Calculated maximum gap near the Fermi level and distance to the site's neighbours of point defects in crystals that contain germanium

The table lists the maximum gap near the Fermi level and distance to the site's neighbours of 8 point defects in crystals that contain germanium, calculated with r2SCAN in VASP.

| crystal | crystal structure | defect | max. gap near the Fermi level (eV) | mean distance to neighbours (Å) |
|---|---|---|---|---|
| Si3GeO8 | Cmmm | Al-doped, cell of 24 atoms | 4.852 | 1.86 |
| ZrSiGeSnO8 | Pm | 12.5% N | 1.669 | 2.00 |
| SiGe5N8 | Pm | Sb-doped, cell of 28 atoms | 2.111 | 2.04 |
| ZnGeN2 | R-3m | Mg-doped, cell of 28 atoms | 1.449 | 2.21 |
| Si10GeSn | Cm | 3.33% P | 0.227 | 2.35 |
| Si7Ge | Cm | 7.14% Al | 0.293 | 2.43 |
| Ru4Si3Ge | R3 | As-doped, cell of 32 atoms | 0.253 | 2.76 |
| Ge3Sn3TeSe5 | P3m1 | Pb-doped, cell of 36 atoms | 0.263 | 3.18 |

Range of the maximum gap near the Fermi level: from 0.227 eV for Si10GeSn with 3.33% P to 4.852 eV for Al-doped Si3GeO8. A larger maximum gap near the Fermi level mostly goes with a smaller distance to the site's neighbours in this table. Pb-doped Ge3Sn3TeSe5 runs against this: its maximum gap near the Fermi level is larger than that of Si10GeSn with 3.33% P (0.263 eV against 0.227 eV), yet its distance to the site's neighbours is larger (3.18 Å against 2.35 Å).